Crystals of three elements: effective hole mass and mean nearest-neighbour distance

The following table contains the effective hole mass and mean nearest-neighbour distance of 18 crystals of three elements. All values are calculated, using LDA in Quantum ESPRESSO.

| crystal | structure | hole mass (mₑ) | mean nearest-neighbour distance (Å) |
|---|---|---|---|
| InBO3 | R-3c | 1.46 | 1.5266 |
| B2PN | P-6m2 | 0.10 | 1.6714 |
| ScAlN2 | Cm | 0.47 | 1.9782 |
| TiGeC2 | P6_3mc | 1.47 | 1.9823 |
| ScIn5N6 | P31m | 0.40 | 2.1083 |
| ScGaN2 | R-3m | 0.65 | 2.1437 |
| In3BP4 | P-43m | 0.45 | 2.2109 |
| TiNiSi | half-Heusler | 1.17 | 2.3690 |
| Al5As3P2 | R3m | 0.28 | 2.3864 |
| NbCoSi | half-Heusler | 0.52 | 2.3957 |
| AlGa2As3 | I-4m2 | 0.13 | 2.4319 |
| GaAlAs2 | P-4m2 | 0.16 | 2.4349 |
| AlAgTe2 | I-42d | 0.22 | 2.6401 |
| Mg4Te3Se | Cm | 0.48 | 2.6548 |
| Al3InSb4 | P-43m | 0.15 | 2.6646 |
| Ca2IBr3 | P-6m2 | 2.13 | 2.7793 |
| RbLaS2 | R-3m | 0.71 | 2.9716 |
| BaPb3Se4 | Pm-3m | 0.12 | 3.0831 |

Of the crystals in the table, Ca2IBr3 has the largest effective hole mass (2.13 mₑ) and B2PN the smallest (0.10 mₑ). Within this set, the effective hole mass shows no evident dependence on the mean nearest-neighbour distance. TiNiSi and Al5As3P2 have nearly the same mean nearest-neighbour distance (2.3690 Å and 2.3864 Å) but clearly different values of the effective hole mass (1.17 mₑ and 0.28 mₑ).